The table below lists formation energy, elastic constant C11 and lattice parameter a for 10 crystals of space group F-43m that contain selenium. All values were calculated with PET-OMat-S in UPET.

| crystal | formation energy (eV/atom) | C11 (GPa) | a (Å) |
|---|---|---|---|
| CaMgSc4Se8 | -1.64 | 61.36 | 11.42 |
| MgSc4CdSe8 | -1.48 | 74.40 | 11.30 |
| MgSc4MnSe8 | -1.46 | 75.20 | 11.20 |
| Sc4MnZnSe8 | -1.37 | 82.92 | 11.12 |
| MnAl4HgSe8 | -0.68 | 81.64 | 10.89 |
| Al4GaHgSe8 | -0.66 | 72.20 | 10.97 |
| VAl4HgSe8 | -0.64 | 81.82 | 10.88 |
| LiScCo4Se8 | -0.54 | 73.94 | 10.35 |
| LiInCo4Se8 | -0.42 | 78.96 | 10.38 |
| AlNi4CuSe8 | -0.33 | 107.92 | 10.22 |

AlNi4CuSe8 has the highest formation energy in the table, at -0.33 eV/atom. CaMgSc4Se8 has the lowest, at -1.64 eV/atom. The trend is negative. Crystals whose formation energy is higher usually show a smaller lattice parameter a. Compare Al4GaHgSe8 and MnAl4HgSe8. Formation energy: -0.66 eV/atom and -0.68 eV/atom. Lattice parameter a: 10.97 Å and 10.89 Å. So Al4GaHgSe8 has the higher formation energy but the larger lattice parameter a.